The table summarizes the minimum direct gaps computed for 6 crystals that contain selenium, using the vdW-DF-cx method as implemented in Quantum ESPRESSO. Structural relaxation was performed separately, using r2SCAN+D3(BJ), before the properties were computed. Unlike the other quantities, the mean atomic mass is fixed by the chemical formula and requires no calculation.

| crystal | structure | minimum direct gap (eV) | mean atomic mass (u) |
|---|---|---|---|
| Bi2TeSe2 | R-3m | 0.67 | 140.7 |
| W2TeSe3 | P3m1 | 1.09 | 122.0 |
| Sb2TeSe2 | R3m | 0.46 | 105.8 |
| WMoSe3S | P2_1/m | 1.30 | 91.5 |
| Al8Te4Se3S | P3m1 | 1.13 | 62.2 |
| Al8Te2Se3S3 | Cm | 1.24 | 50.3 |

A broad inverse correlation between minimum direct gap and mean atomic mass is observed, with a larger minimum direct gap mostly going together with a lower mean atomic mass. One counterexample is found in Bi2TeSe2, whose minimum direct gap is larger than that of Sb2TeSe2 (0.67 eV against 0.46 eV) while its mean atomic mass is higher (140.7 u against 105.8 u). Among the crystals listed, WMoSe3S exhibits the largest minimum direct gap, at 1.30 eV, while Sb2TeSe2 exhibits the smallest, at 0.46 eV. The synthesisability of these crystals is not addressed by calculations of this type, and a number of them are purely hypothetical.